This table contains 18 crystals of space group P-31m. Their elastic constant C12, band gap and transverse speed of sound were computed with PBEsol in VASP.

\begin{tabular}{lrrr}
\hline
crystal & C12 (GPa) & band gap (eV) & transverse speed of sound (km/s) \\
\hline
Ti2N & 136.43 & 0.00 & 4.54 \\
Nb6CN2 & 181.67 & 0.00 & 3.94 \\
BaW2O6 & 155.93 & 0.00 & 1.74 \\
SrPt2O6 & 121.13 & 0.00 & 2.17 \\
V6CN2 & 185.27 & 0.00 & 4.78 \\
CdBi2O6 & 117.46 & 0.00 & 2.10 \\
SrNi2O6 & 101.78 & 0.00 & 2.88 \\
NiAs2O6 & 159.64 & 0.99 & 3.96 \\
SrBi2O6 & 90.23 & 1.26 & 2.27 \\
GeSb2O6 & 127.61 & 1.42 & 2.92 \\
CdSn2Cl6 & 36.42 & 1.47 & 1.56 \\
La2MoO6 & 165.90 & 1.74 & 2.62 \\
In2MoO6 & 146.81 & 2.00 & 3.76 \\
Nb2PbO6 & 125.67 & 2.02 & 2.61 \\
PbAs2O6 & 113.15 & 2.19 & 2.99 \\
SrSb2O6 & 106.84 & 2.91 & 2.97 \\
ZrGe2O6 & 164.84 & 3.50 & 4.49 \\
GaSiO3 & 101.89 & 3.75 & 4.20 \\
\hline
\end{tabular}

SrNi2O6 and GaSiO3 have nearly the same elastic constant C12 (101.78 GPa and 101.89 GPa), but clearly different values of band gap (0.00 eV and 3.75 eV). The elastic constant C12 and the band gap vary largely independently of each other in the table. The 3 crystals that contain nitrogen have a mean band gap of 0.00 eV, against 1.55 eV for the remaining ones. Measured band gaps are usually larger than those calculated with PBEsol.